This table covers 10 point defects in crystals that contain germanium. For each it gives distance to the site's neighbours and change in volume per atom, as calculated with GFN1-xTB using tblite.

```
crystal    crystal structure                      defect  mean distance to neighbours (Å)  change in volume (%)
SiGe                     R3m                       25% C                           2.2209                −13.25
Si4GeSn                 P3m1   P-doped, cell of 24 atoms                           2.4135                 −1.26
Si2Ge3Sn                P3m1  As-doped, cell of 24 atoms                           2.5028                 −0.99
Si7Ge3Sn2               P3m1   P-doped, cell of 36 atoms                           2.4729                 −0.66
Ge7Sn                     Cm  Ga-doped, cell of 32 atoms                           2.5274                 −0.46
Si3Ge2Sn                P3m1                      25% As                           2.5014                 −0.25
Si3Ge7                   R3m  Al-doped, cell of 40 atoms                           2.5085                  0.52
SiGe2Sn                 P3m1                    12.5% Bi                           2.6824                  0.69
Si3Ge5                 P-43m  Al-doped, cell of 32 atoms                           2.5042                  0.70
Si5Ge6Sn               P-4m2                      20% Al                           2.5053                  1.61
```

Crystals with a larger distance to the site's neighbours mostly have a larger change in volume per atom too. Compare Ga-doped Ge7Sn and Al-doped Si3Ge5. The distance to the site's neighbours is larger for Ga-doped Ge7Sn (2.5274 Å) than for Al-doped Si3Ge5 (2.5042 Å). The change in volume per atom is smaller for Ga-doped Ge7Sn (−0.46 %) than for Al-doped Si3Ge5 (0.70 %). The mean distance to the site's neighbours is 2.5151 Å for the 7 crystals that contain tin and 2.4112 Å for the rest.